### Calculated density and density of states near the Fermi level of crystals of space group Immm

This table gives calculated values of the density and density of states near the Fermi level for 10 crystals of space group Immm. The calculations were carried out with PBE in GPAW. Densities from PBE are usually slightly too low, because the volumes it gives are slightly larger than measured.

| crystal | density (g/cm³) | DOS within 0.2 eV of the Fermi level (states/eV per atom) |
|---|---|---|
| Pd3Pt2 | 15.31 | 2.0 |
| Cs2ZrAsP | 3.72 | 1.1 |
| ZrNb2O6 | 6.50 | 1.0 |
| TiRu3 | 10.17 | 1.0 |
| VPt2 | 16.59 | 0.7 |
| CuAgAu2Sn2 | 11.17 | 0.3 |
| Co2PtSi6 | 6.34 | 0.3 |
| Cd3TeSe2 | 6.85 | 0.2 |
| ReB4 | 9.05 | 0.2 |
| Sc2AlAs3 | 4.71 | 0.2 |

In this table, the density of states near the Fermi level and the density show no clear relation to each other.